**Calculated maximum atomic spin moment and gap between filled and empty levels for point defects in crystals that contain oxygen**

We calculated the maximum atomic spin moment and gap between filled and empty levels of 17 point defects in crystals that contain oxygen with PBEsol, using CP2K 2026.2. The results are listed below.

```
crystal	crystal structure	defect	max. spin moment of an atom (μB)	gap between filled and empty levels (eV)
Mg2Al3InO8	R-3m	Al vacancy, cell of 27 atoms	0.565	0.000
MgSiO3	Cmcm	Ga-doped, cell of 30 atoms	0.110	0.000
Li2AlGaO4	C2/m	Zn-doped, cell of 32 atoms	0.155	0.000
Sr2ZrHfO6	I4/m	N-doped, cell of 40 atoms	0.758	0.000
GeC3O8	C2	B-doped, cell of 24 atoms	0.151	0.000
BaSb2O6	P-31m	Si-doped, cell of 27 atoms	0.172	0.000
ScGaO3	R3c	Zn-doped, cell of 40 atoms	0.140	0.000
BaSrTi2O6	I4mm	N-doped, cell of 40 atoms	0.766	0.141
Al3InO6	R3	8.33% N	0.813	0.326
Mg2ZnO3	C2/m	Au-doped, cell of 36 atoms	0.435	0.382
AlPO4	I-4	Pb-doped, −1% biaxial strain in the (001) plane, cell of 48 atoms	0.440	0.442
ZnGa2O4	spinel	Mn-doped, cell of 28 atoms	4.750	0.528
Zr3GeO8	Cmmm	N-doped, cell of 24 atoms	0.898	0.781
HfO2	P4_2/nmc	25% W	2.058	0.945
MgV2O6	C2/m	5.56% N	0.866	1.159
GeO2	P4_12_12	Ge vacancy, cell of 23 atoms	0.990	1.259
TiO2	Pnma	H interstitial, cell of 25 atoms	0.932	2.903
```

The maximum atomic spin moment is largest for Mn-doped ZnGa2O4, at 4.750 μB, and smallest for Ga-doped MgSiO3, at 0.110 μB. Crystals with a larger maximum atomic spin moment mostly have a larger gap between filled and empty levels as well. N-doped Sr2ZrHfO6 and Au-doped Mg2ZnO3 go against this tendency. N-doped Sr2ZrHfO6 has the larger maximum atomic spin moment (0.758 μB against 0.435 μB), yet its gap between filled and empty levels is smaller: 0.000 eV against 0.382 eV.